## Calculated work function and surface energy of films that contain phosphorus

The following table collects calculated values of the work function and surface energy for 7 films that contain phosphorus. Each value was obtained with LDA, as implemented in CP2K.

| crystal | crystal structure | film | work function (eV) | surface energy (J/m²) |
|---|---|---|---|---|
| MoP(11-20) | WC type | 9.6 Å | 4.95 | 2.965 |
| CaCo2P2(100) | I4/mmm | 3.8 Å | 4.16 | 1.765 |
| LaNi2P2(100) | I4/mmm | 6.0 Å | 4.02 | 1.679 |
| Ni2AsP(11-20) | P-6m2 | 3.5 Å | 4.84 | 1.018 |
| CaGeBP(100) | P4/nmm | 8.0 Å | 3.86 | 0.809 |
| AlIn2SbP2(010) | Imm2 | 6.4 Å | 4.78 | 0.795 |
| GaAlP2(001) | Pmmn | 14.4 Å | 5.10 | 0.772 |

The surface energy ranges from 0.772 J/m² for GaAlP2(001) to 2.965 J/m² for MoP(11-20). The surface energy and the work function appear to vary independently of each other within this set.